For 12 crystals that contain iridium we calculated the density, elastic constant C13 and elastic constant C33 with SevenNet-l3i5, using SevenNet, and collected the results in the table below.

| crystal | structure | density (g/cm³) | C13 (GPa) | C33 (GPa) |
|---|---|---|---|---|
| MgIrP2 | R3m | 5.597 | 78.59 | 103.3 |
| Ti6PdIr | P-6m2 | 7.452 | 128.99 | 174.7 |
| Al4CoIr2 | R-3m | 8.907 | 134.02 | 260.8 |
| AlAgPtIr | P4mm | 13.995 | 142.51 | 194.9 |
| Zr3Al3PdIr2 | P-62m | 8.845 | 146.25 | 144.3 |
| CoIrSi4 | R-3m | 7.146 | 156.88 | 252.9 |
| Co3IrSi4 | R3 | 8.602 | 170.99 | 326.4 |
| Ir2Si3 | P-3m1 | 10.279 | 182.19 | 183.1 |
| Al3NiPtIr | P4mm | 10.694 | 183.19 | 195.4 |
| NiIrRu2Ge2 | P-4m2 | 11.723 | 207.87 | 373.4 |
| CoIrSi | P6_3/mmc | 12.490 | 214.63 | 457.7 |
| TiIrO3 | R3c | 8.889 | 251.30 | 364.0 |

The highest elastic constant C13 here is that of TiIrO3, 251.30 GPa, and the lowest is that of MgIrP2, 78.59 GPa. As a rule, the elastic constant C13 is higher where the elastic constant C33 is higher. This is a tendency, not a strict law. Al4CoIr2 and Ir2Si3 are an example where the tendency fails: the elastic constant C33 of Al4CoIr2 is higher (260.8 GPa against 183.1 GPa), and still its elastic constant C13, 134.02 GPa, is lower than the 182.19 GPa found for Ir2Si3.